Work function and mean nearest-neighbour distance across single layers

The values in this table are work function and mean nearest-neighbour distance for 7 single layers, calculated in the unnamed code at the r2SCAN+D3(BJ)-ATM level.

```
crystal     work function (eV)  mean nearest-neighbour distance (Å)
Ta5Te2                     3.8                                2.875
ZrTiTe4                    4.9                                2.810
HfTaSe4                    4.9                                2.613
NbSbS4                     5.7                                2.494
TaNbSb2S8                  5.6                                2.487
Nb2PdSe2S4                 5.4                                2.427
TaWS4                      6.0                                2.422
```

The mean nearest-neighbour distance and the work function broadly run in opposite directions here. A larger mean nearest-neighbour distance usually means a smaller work function, though not in every case. NbSbS4 and Nb2PdSe2S4 are a case where the trend breaks. Although NbSbS4 has the larger mean nearest-neighbour distance, at 2.494 Å versus 2.427 Å, its work function is larger, at 5.7 eV versus 5.4 eV.